Calculated values (SevenNet-l3i5, SevenNet 0.13.0) of the shear modulus, volume per atom and bulk modulus are tabulated for 12 crystals of space group Cmmm.

```
crystal    shear modulus (GPa)  volume per atom (Å³)  bulk modulus (GPa)
NbSiO4                     125                  10.0               263.6
FeWMoB2                    108                  10.5               331.6
Sc3InN4                    106                  12.0               181.5
Lu3TaO7                     91                  13.0               167.0
TaNb3O8                     68                  12.3               233.2
VRuO4                       59                  10.7               183.2
NbV2W3                      59                  15.6               268.2
BiSbO4                      58                  14.6               139.4
LuMgScGe2                   33                  20.5                75.7
HfTa3O8                     32                  10.6               247.7
In4SbAs3                    17                  25.1                54.8
NiPd3Si8                     7                  15.5               125.7
```

- Of all entries, the volume per atom is largest for In4SbAs3, at 25.1 Å³, and smallest for NbSiO4, at 10.0 Å³.
- Where the bulk modulus is higher, the volume per atom is mostly smaller.
- An exception is NbV2W3: its bulk modulus is higher than that of Sc3InN4 (268.2 GPa against 181.5 GPa), yet its volume per atom is larger (15.6 Å³ against 12.0 Å³).
- A mean volume per atom of 11.9 Å³ is found for the 6 crystals that contain oxygen, against 16.5 Å³ for the rest.